Below you will find 8 point defects in crystals that contain oxygen. Their change in volume per atom and maximum gap near the Fermi level were calculated with PBEsol, and the unnamed code was the program used.

| crystal | crystal structure | defect | change in volume (%) | max. gap near the Fermi level (eV) |
|---|---|---|---|---|
| SiO2 | P3_221 | Er-doped, cell of 27 atoms | 8.323 | 4.7 |
| TiO2 | P4_2/mnm | Y-doped, cell of 24 atoms | 6.090 | 2.1 |
| Al2O3 | R-3c | As-doped, cell of 40 atoms | 2.691 | 3.8 |
| Cu2O | Pn-3m | Na-doped, cell of 24 atoms | 2.591 | 0.6 |
| Zn2SiO4 | I-42d | In-doped, cell of 42 atoms | 2.339 | 2.3 |
| MgZn2O3 | P3m1 | Ga-doped, cell of 48 atoms | 0.596 | 0.8 |
| Y2O3 | Ia-3 | Pd-doped, cell of 40 atoms | -1.201 | 1.4 |
| GdBi2ClO4 | P4/mmm | 25% Sn, −3% biaxial strain in the (001) plane | -1.410 | 0.4 |

Next, compare change in volume per atom and maximum gap near the Fermi level. In this table, a larger change in volume per atom usually goes along with a larger maximum gap near the Fermi level. Exceptions do occur, such as Na-doped Cu2O compared with Pd-doped Y2O3. With 2.591 % against -1.201 %, Na-doped Cu2O has the larger change in volume per atom, but its maximum gap near the Fermi level (0.6 eV) is smaller than that of Pd-doped Y2O3 (1.4 eV).